**Computed values: lattice parameter a and formation energy of crystals of space group P6_3/mcm**

This table holds calculated lattice parameter a and formation energy for 10 crystals of space group P6_3/mcm. The method was r2SCAN, run in the unnamed code.

```
crystal  a (Å)  formation energy (eV/atom)
Th5Sn3   9.452                     -0.5708
Ta5Si3   7.493                     -0.5423
W5Ge3    7.386                      0.3423
Ta5Ge3   7.607                     -0.3120
Zr5Sn3   8.517                     -0.6455
Mo5Ge3   7.411                      0.0052
La5Sn3   9.520                     -0.8238
Y5Si3Ge  8.758                     -0.7599
Ba3O     7.636                     -1.2855
Y5Si3B   8.551                     -0.6399
```

Here lattice parameter a and formation energy mostly move in opposite directions. A larger lattice parameter a usually comes with a lower formation energy. Th5Sn3 and Ba3O break the pattern. With 9.452 Å against 7.636 Å, Th5Sn3 has the larger lattice parameter a. Its formation energy of -0.5708 eV/atom is higher than the -1.2855 eV/atom of Ba3O. 3 crystals in the table contain tin. Their mean lattice parameter a is 9.163 Å. The rest average 7.835 Å.